For 8 crystals that contain nickel I ran HISS calculations in the unnamed code to get the volume per atom and Fermi velocity. The values are in the table.

| crystal | structure | volume per atom (Å³) | mean Fermi velocity (×10⁵ m/s) |
|---|---|---|---|
| NiTeSe | P3m1 | 20.49 | 6.2 |
| NiSn | CsCl type | 15.45 | 8.1 |
| ZrAlNi2 | Heusler | 13.95 | 4.5 |
| HfAlNi2 | Heusler | 13.75 | 5.0 |
| TaAlNi2 | Heusler | 12.92 | 5.7 |
| NiSi2 | fluorite | 12.75 | 7.9 |
| VAlNi2 | Heusler | 11.69 | 4.7 |
| AlNi | CsCl type | 11.62 | 10.5 |

AlNi has the highest Fermi velocity in the table (10.5 ×10⁵ m/s), and ZrAlNi2 has the lowest Fermi velocity (4.5 ×10⁵ m/s). There is no clear trend linking the Fermi velocity to the volume per atom across these rows.